**Band gaps of crystals of space group Fm-3m**

The workflow computed band gaps for 9 crystals of space group Fm-3m. It used PBEsol as the method and CP2K as the program. The results are collected in the following table. The calculations start from structures that had already been relaxed with LDA. The column for mean atomic mass does not come from the calculations. It is derived from the formula of each crystal.

```json
[
  {"crystal": "Ba2BiSbS6", "mean atomic mass (u)": 80, "band gap (eV)": 0.000},
  {"crystal": "Ba2ScSbS6", "mean atomic mass (u)": 63, "band gap (eV)": 0.000},
  {"crystal": "Ba2SbAsS6", "mean atomic mass (u)": 66, "band gap (eV)": 0.000},
  {"crystal": "Ba2GaSbS6", "mean atomic mass (u)": 66, "band gap (eV)": 0.000},
  {"crystal": "BaTi2PbO6", "mean atomic mass (u)": 54, "band gap (eV)": 1.710},
  {"crystal": "BaSrTi2O6", "mean atomic mass (u)": 42, "band gap (eV)": 1.839},
  {"crystal": "BaCaTi2O6", "mean atomic mass (u)": 37, "band gap (eV)": 1.856},
  {"crystal": "Sr2ZnMoO6", "mean atomic mass (u)": 43, "band gap (eV)": 1.939},
  {"crystal": "Ba2ZnMoO6", "mean atomic mass (u)": 53, "band gap (eV)": 2.187}
]
```

The data show an inverse tendency. A larger band gap generally comes with a lower mean atomic mass. Ba2ZnMoO6 and BaSrTi2O6 are an example of an exception. Although the band gap of Ba2ZnMoO6 is larger, at 2.187 eV against 1.839 eV, its mean atomic mass is higher, at 53 u against 42 u.